For 8 crystals of three elements we calculated the density, minimum direct gap and volume per atom with revPBE, using SIESTA 5.4.2. The results are collected in the table below. The mean atomic mass follows from the formula, so it does not depend on the method used.

| crystal | structure | density (g/cm³) | minimum direct gap (eV) | mean atomic mass (u) | volume per atom (Å³) |
|---|---|---|---|---|---|
| ZrHf3O8 | I-42m | 8.99 | 4.4 | 63 | 11.617 |
| VGaC2 | P6_3mc | 4.77 | 0.8 | 36 | 12.601 |
| TiGeO4 | F-43m | 2.15 | 4.1 | 31 | 23.726 |
| CsClO4 | F-43m | 2.78 | 5.3 | 39 | 23.169 |
| NbTl3Se4 | I-43m | 6.21 | 2.2 | 128 | 34.141 |
| Sr3Hf2O7 | I4/mmm | 6.62 | 3.9 | 61 | 15.300 |
| PdPbF4 | I4/mcm | 6.33 | 0.8 | 65 | 17.029 |
| TiSiO4 | C2 | 2.15 | 3.7 | 23 | 18.015 |

NbTl3Se4 and PdPbF4 are close in density, at 6.21 g/cm³ and 6.33 g/cm³, while their mean atomic mass differs noticeably: 128 u for NbTl3Se4, 65 u for PdPbF4. In most rows, a higher density is paired with a higher mean atomic mass. Treat this as a tendency, not a rule. When ZrHf3O8 and NbTl3Se4 are compared, the tendency is reversed: ZrHf3O8 has the higher density, 8.99 g/cm³ against 6.21 g/cm³, yet its mean atomic mass is lower, 63 u against 128 u. Although the atoms of NbTl3Se4 are heavier than those of ZrHf3O8, NbTl3Se4 has the lower density. Its volume per atom is 34.141 Å³, compared with 11.617 Å³ for ZrHf3O8, and since density is mean atomic mass over volume per atom, this difference in volume decides the comparison.